The table lists lattice parameter b, volume per atom and lattice parameter c for 6 crystals of space group C222 that contain silver, calculated with PET-OMAD-S in UPET.

| crystal | b (Å) | volume per atom (Å³) | c (Å) |
|---|---|---|---|
| AgAuSn8 | 11.73 | 24.8 | 6.4875 |
| Mg3Ag5 | 8.53 | 17.3 | 5.7050 |
| Mg3CuAg4 | 8.46 | 16.6 | 5.6219 |
| Al8CuAg3 | 8.77 | 16.6 | 8.7033 |
| Mg3Cu2Ag3 | 8.39 | 15.9 | 5.5380 |
| Mg3Cu3Ag2 | 8.12 | 15.3 | 5.4970 |

The lattice parameter c is largest for Al8CuAg3, at 8.7033 Å, and smallest for Mg3Cu3Ag2, at 5.4970 Å. The lattice parameter c and the lattice parameter b largely follow each other: a larger lattice parameter c usually comes with a larger lattice parameter b. The trend does not hold for Al8CuAg3 and AgAuSn8. With 8.7033 Å against 6.4875 Å, the lattice parameter c of Al8CuAg3 is larger, while its lattice parameter b, 8.77 Å against 11.73 Å, is smaller.